## Crystals of two elements and their band gaps

The following table gives the band gaps of 9 crystals of two elements, as calculated with RS-DDH in VASP. The calculations used structures that had previously been relaxed with HSE06+D3. The column for the mean atomic mass was determined by the formula of each compound, not by the calculations.

| crystal | band gap (eV) | mean atomic mass (u) |
|---|---|---|
| HgF (I4/mmm) | 3.004 | 110 |
| Sb2Se3 (Pnma) | 1.253 | 96 |
| HgCl2 (Pnma) | 5.365 | 90 |
| Te2C (Pbcn) | 1.928 | 89 |
| GaSe (P-6m2) | 1.880 | 74 |
| Se2C (Pbcn) | 4.153 | 57 |
| CS2 (Pbcn) | 5.579 | 25 |
| CO2 (Cmce) | 11.613 | 15 |
| CO2 (Pbcn) | 11.667 | 15 |

In most cases, a larger band gap was accompanied by a lower mean atomic mass. A comparison of HgF and GaSe gave a contrary result: HgF had a larger band gap (3.004 eV, against 1.880 eV for GaSe), but its mean atomic mass was higher (110 u, against 74 u).

Of the crystals in the table, CO2 (Pbcn) had the largest band gap, at 11.667 eV, and Sb2Se3 the smallest, at 1.253 eV. A mean band gap of 6.988 eV was found for the 5 crystals that contain carbon, and one of 2.876 eV for the rest.